The table lists the substitution energy, distance to the site's neighbours and change in volume per atom of 9 cadmium-doped crystals, calculated with MACE-MPA-0 in MACE 0.3.16.

```json
[
  {"crystal": "Li3TlTe3", "crystal structure": "Pm-3m", "defect": "Cd-doped, cell of 28 atoms", "substitution energy (eV)": -0.31, "mean distance to neighbours (Å)": 2.9575, "change in volume (%)": -1.633},
  {"crystal": "Au", "crystal structure": "hcp", "defect": "Cd-doped, cell of 36 atoms", "substitution energy (eV)": -0.52, "mean distance to neighbours (Å)": 2.9538, "change in volume (%)": 0.345},
  {"crystal": "GaN", "crystal structure": "wurtzite", "defect": "Cd-doped, +4.5% biaxial strain in the (0001) plane, cell of 36 atoms", "substitution energy (eV)": 1.87, "mean distance to neighbours (Å)": 2.2442, "change in volume (%)": 0.614},
  {"crystal": "ZrAl2", "crystal structure": "P6_3/mmc", "defect": "Cd-doped, cell of 36 atoms", "substitution energy (eV)": 0.93, "mean distance to neighbours (Å)": 2.6914, "change in volume (%)": 0.868},
  {"crystal": "Rh", "crystal structure": "fcc", "defect": "Cd-doped, cell of 27 atoms", "substitution energy (eV)": 0.51, "mean distance to neighbours (Å)": 2.7581, "change in volume (%)": 0.916},
  {"crystal": "AlAs", "crystal structure": "zinc blende", "defect": "Cd-doped, cell of 54 atoms", "substitution energy (eV)": 1.21, "mean distance to neighbours (Å)": 2.6372, "change in volume (%)": 1.277},
  {"crystal": "MgZn3Hg2S6", "crystal structure": "Cm", "defect": "Cd-doped, cell of 24 atoms", "substitution energy (eV)": 0.40, "mean distance to neighbours (Å)": 2.5365, "change in volume (%)": 2.200},
  {"crystal": "ScAl2InO6", "crystal structure": "R3", "defect": "Cd-doped, cell of 40 atoms", "substitution energy (eV)": 6.16, "mean distance to neighbours (Å)": 2.2584, "change in volume (%)": 5.489},
  {"crystal": "YAlO3", "crystal structure": "R-3c", "defect": "Cd-doped, cell of 40 atoms", "substitution energy (eV)": 7.81, "mean distance to neighbours (Å)": 2.1809, "change in volume (%)": 5.561}
]
```

On the whole, the distance to the site's neighbours is smaller where the substitution energy is higher. The tendency does not hold for Cd-doped ZrAl2 and Cd-doped MgZn3Hg2S6. Although Cd-doped ZrAl2 has the higher substitution energy of the two (0.93 eV, 0.40 eV), its distance to the site's neighbours of 2.6914 Å is larger than the 2.5365 Å of Cd-doped MgZn3Hg2S6. Of all the entries, Cd-doped Li3TlTe3 has the largest distance to the site's neighbours, at 2.9575 Å. The smallest is that of Cd-doped YAlO3, at 2.1809 Å. Defect energies here are for neutral defects, with atoms exchanged with the pure elements.